For 8 crystals of two elements, the table gives the density of states near the Fermi level and Fermi velocity. These are calculated values, obtained with revPBE in FLEUR. Structure relaxation had been done separately, with PBEsol. Only the mean atomic mass is not a calculated result. It is obtained from the chemical formula.

```
crystal         mean atomic mass (u)  DOS within 0.2 eV of the Fermi level (states/eV per atom)  mean Fermi velocity (×10⁵ m/s)
MgB2 (P6/mmm)                     15                                                       0.23                             8.4
YB2 (P6/mmm)                      37                                                       0.32                             6.1
NbB2 (P6/mmm)                     38                                                       0.34                             8.3
In2Ag (I4/mmm)                   113                                                       0.37                            12.3
YSi2 (P6/mmm)                     48                                                       0.60                             6.6
NbW (Cmme)                       138                                                       0.62                             6.3
FePd (R-3m)                       81                                                       0.82                             4.0
CoPd (R-3m)                       83                                                       1.07                             3.6
```

The Fermi velocity is highest for In2Ag, with 12.3 ×10⁵ m/s, and lowest for CoPd, with 3.6 ×10⁵ m/s. On the whole, a higher density of states near the Fermi level goes with a lower Fermi velocity, but not in every case. One exception is In2Ag, with a density of states near the Fermi level of 0.37 states/eV per atom and a Fermi velocity of 12.3 ×10⁵ m/s, compared with YB2, with a density of states near the Fermi level of 0.32 states/eV per atom and a Fermi velocity of 6.1 ×10⁵ m/s. Its density of states near the Fermi level is higher, but its Fermi velocity is higher.